Calculated values of band gap and volume per atom are given below for 13 crystals that contain chlorine. All were obtained with PBE in VASP 6.6.1.

| crystal | band gap (eV) | volume per atom (Å³) |
|---|---|---|
| Li6MgCl8 (Fm-3m) | 6.0 | 18.456 |
| Cu6BrCl5 (P31m) | 0.6 | 20.525 |
| MgCl2 (rutile) | 4.5 | 22.448 |
| InCuPCl (P-6m2) | 0.0 | 24.046 |
| InAuAsCl (Pmn2_1) | 0.0 | 24.555 |
| BaCeNCl3 (Ima2) | 1.4 | 26.288 |
| Mg2PCl (P-4m2) | 0.0 | 28.181 |
| LaYBr3Cl3 (P3) | 3.4 | 28.783 |
| Na6TeSCl2 (C2) | 2.1 | 29.008 |
| CsScCl3 (P6_3/mmc) | 0.0 | 30.352 |
| K2MoBr3Cl3 (R3m) | 0.0 | 30.837 |
| Cs2AgBiCl6 (Fm-3m) | 1.8 | 32.760 |
| K6MnCl8 (Fm-3m) | 2.7 | 32.930 |

At the ends of the range of the volume per atom stand K6MnCl8 (32.930 Å³) and Li6MgCl8 (18.456 Å³). Within this set, the volume per atom cannot be inferred from the band gap, as no clear relation between them is seen. A mean volume per atom of 23.028 Å³ is obtained for the 3 crystals that contain magnesium, compared with 28.008 Å³ for the rest.